Each row gives effective electron mass, band gap and volume per atom for one of 9 crystals that contain thallium. The values come from r2SCAN calculations in GPAW.

```
crystal       structure  electron mass (mₑ)  band gap (eV)  volume per atom (Å³)
NaTlS2             R-3m                 0.4          1.085                22.208
TlBr        zinc blende                 0.7          3.193                51.058
Tl2CdCl4         I4/mmm                 0.4          3.362                30.124
TlPbI2Br           Pmmm                 0.6          1.242                42.960
Tl2SnAs2S6          P-3                 0.4          1.278                25.857
TlBiS2             R-3m                 0.2          0.657                27.219
CsTlCl3           Fm-3m                 0.3          1.231                34.658
Tl3SbBr6          Fm-3m                 0.2          1.029                39.593
CsTlF3            Fm-3m                 0.6          2.566                21.862
```

The largest band gap is found for Tl2CdCl4, with 3.362 eV. The smallest is found for TlBiS2, with 0.657 eV. In most cases, the crystal with the larger effective electron mass also has the larger band gap. An exception: TlPbI2Br has a larger effective electron mass than Tl2CdCl4 (0.6 mₑ against 0.4 mₑ), yet its band gap of 1.242 eV is smaller than the 3.362 eV of Tl2CdCl4. Averaged over the 3 crystals that contain sulfur, the band gap is 1.007 eV. Over the remaining crystals it is 2.104 eV.